Calculations with CP2K 2026.2 at the LDA level supply the lattice parameter a, effective electron mass and band gap of the 7 crystals of space group Pc assembled in the table. Only the mean atomic mass is independent of the calculations, being determined by the formula alone.

| crystal | a (Å) | electron mass (mₑ) | band gap (eV) | mean atomic mass (u) |
|---|---|---|---|---|
| Ga4As3P | 6.82 | 0.05 | 0.7 | 66.8 |
| AlIn3N4 | 5.53 | 0.09 | 0.5 | 53.4 |
| ScIn3N4 | 5.61 | 0.17 | 0.9 | 55.7 |
| Zn2SiGeAs4 | 6.45 | 0.25 | 0.6 | 66.4 |
| Mg2SiGeN4 | 5.06 | 0.32 | 3.6 | 25.7 |
| Zn2SiGeP4 | 6.18 | 0.41 | 1.0 | 44.4 |
| GeSeS | 6.09 | 0.50 | 1.5 | 61.2 |

On the whole, the mean atomic mass and the lattice parameter a rise together: where the mean atomic mass is higher, the lattice parameter a is usually larger too. One departure from the trend concerns ScIn3N4 and Zn2SiGeP4. Although the mean atomic mass of ScIn3N4 is higher, at 55.7 u compared with 44.4 u, its lattice parameter a is smaller, 5.61 Å against 6.18 Å.